The formation energy and density listed here for 11 crystals that contain zirconium are calculated values (SevenNet-l3i5, SevenNet).

```
crystal    structure  formation energy (eV/atom)  density (g/cm³)
ZrGe2S2O4         P1                       −1.56              3.7
Mg4ZrTiO8       C2/m                       −2.88              3.7
Zr3HfS8         Amm2                       −1.33              4.6
ZrTiSi2       Pmn2_1                       −0.84              4.9
Zr2SiGeO8       Cmm2                       −2.58              5.2
Sr2ZrSnO6     P4/mbm                       −2.73              5.7
ZrHfGe2O8      P-4m2                       −2.28              6.8
Zr3N2           R-3m                       −1.44              6.8
Zr2InNi2      P4/mbm                       −0.52              7.9
ZrMo3CN3        P3m1                       −0.55              8.3
ZrHf3O8         Amm2                       −3.45              9.2
```

A plot of density against formation energy for these crystals would show scatter rather than a trend.